## Table of minimum direct gaps for crystals of space group R-3m

For 10 crystals of space group R-3m we computed the minimum direct gaps at the G0W0@PBE level in VASP. The results are given in the following table. Before these calculations, all structures were relaxed with PBE. The mean atomic mass column is derived from the formula alone and is not part of the computed results.

```
crystal   mean atomic mass (u)  minimum direct gap (eV)
NaAlO2                      20                    7.348
NaAsF4                      29                    5.996
HfSiO4                      45                    7.038
Na2Sn2O3                    47                    2.310
KYS2                        48                    4.598
GaP                         50                    1.767
KSbS2                       56                    2.026
BaMgS2                      56                    3.753
HfSnO4                      60                    3.933
CsBiO2                      93                    2.103
```

Broadly speaking, the crystals whose minimum direct gap is larger are the ones whose mean atomic mass is lower. One exception is HfSnO4 compared with GaP: HfSnO4 has the larger minimum direct gap of the two (3.933 eV against 1.767 eV), yet its mean atomic mass is higher (60 u against 50 u). The largest minimum direct gap in the table belongs to NaAlO2 (7.348 eV), and the smallest to GaP (1.767 eV).